Notes on crystals that contain oxygen: net spin moment per atom, effective electron mass, effective hole mass and mean nearest-neighbour distance

This table gives the net spin moment per atom, effective electron mass, effective hole mass and mean nearest-neighbour distance of 6 crystals that contain oxygen. The values are results of calculations with PBE in VASP 6.6.1.

| crystal | structure | net moment per atom (μB) | electron mass (mₑ) | hole mass (mₑ) | mean nearest-neighbour distance (Å) |
|---|---|---|---|---|---|
| BaMn2PbO6 | P-6m2 | 0.60 | 0.93 | 2.46 | 2.101 |
| Na2CrInO4 | C2/m | 0.38 | 0.38 | 3.38 | 2.157 |
| ZnCr2O4 | I4_1/amd | 0.00 | 0.92 | 2.45 | 1.992 |
| Mn2SO | R-3m | 0.00 | 0.34 | 0.39 | 2.329 |
| BaHfMn2O6 | R3 | 0.20 | 2.70 | 2.33 | 2.045 |
| Na2NiO2 | I4/mmm | 0.40 | 2.57 | 2.84 | 1.965 |

A trend is visible. Crystals with a larger net spin moment per atom mostly show a larger effective hole mass. BaMn2PbO6 is an exception. Its net spin moment per atom is larger than that of Na2CrInO4 (0.60 μB against 0.38 μB). Yet its effective hole mass, 2.46 mₑ, is smaller than that of Na2CrInO4, 3.38 mₑ.